# Computed maximum atomic spin moments for crystals of four elements

For 14 crystals of four elements, the maximum atomic spin moments were calculated with optB86b-vdW using VASP, and the results are collected in the table below. Prior to these calculations, the crystal structures were relaxed with PBE. Whereas the other quantities were calculated, the mean atomic mass is fixed by the chemical formula.

```json
[
  {"crystal": "FeNiPdPt (Pmmm)", "mean atomic mass (u)": 104, "max. spin moment of an atom (μB)": 3.15},
  {"crystal": "BaSrMn2O6 (Fm-3m)", "mean atomic mass (u)": 43, "max. spin moment of an atom (μB)": 2.68},
  {"crystal": "Cs2NaMoF6 (Fm-3m)", "mean atomic mass (u)": 50, "max. spin moment of an atom (μB)": 2.60},
  {"crystal": "Nb4CrCN4 (R3m)", "mean atomic mass (u)": 49, "max. spin moment of an atom (μB)": 2.34},
  {"crystal": "HfMn6Ge2Sn4 (P6/mmm)", "mean atomic mass (u)": 87, "max. spin moment of an atom (μB)": 2.17},
  {"crystal": "YMn6Ge2Sn4 (P6/mmm)", "mean atomic mass (u)": 80, "max. spin moment of an atom (μB)": 2.17},
  {"crystal": "Sr2ZrRuO6 (Pmna)", "mean atomic mass (u)": 46, "max. spin moment of an atom (μB)": 1.39},
  {"crystal": "VFeNiGe (F-43m)", "mean atomic mass (u)": 60, "max. spin moment of an atom (μB)": 1.27},
  {"crystal": "BaSrRu2O6 (P4/mmm)", "mean atomic mass (u)": 52, "max. spin moment of an atom (μB)": 1.21},
  {"crystal": "CaCoPdAs2 (I-4m2)", "mean atomic mass (u)": 71, "max. spin moment of an atom (μB)": 1.15},
  {"crystal": "CaCoPdP2 (I-4m2)", "mean atomic mass (u)": 53, "max. spin moment of an atom (μB)": 1.02},
  {"crystal": "CaCoPdSb2 (I-4m2)", "mean atomic mass (u)": 90, "max. spin moment of an atom (μB)": 0.91},
  {"crystal": "NbRuPb2O6 (P4/mmm)", "mean atomic mass (u)": 70, "max. spin moment of an atom (μB)": 0.82},
  {"crystal": "Pt2RhIrO8 (Immm)", "mean atomic mass (u)": 68, "max. spin moment of an atom (μB)": 0.09}
]
```

Among these crystals, the maximum atomic spin moment is largest for FeNiPdPt (3.15 μB) and smallest for Pt2RhIrO8 (0.09 μB). There is no evident relation in this table between the mean atomic mass of a crystal and its maximum atomic spin moment.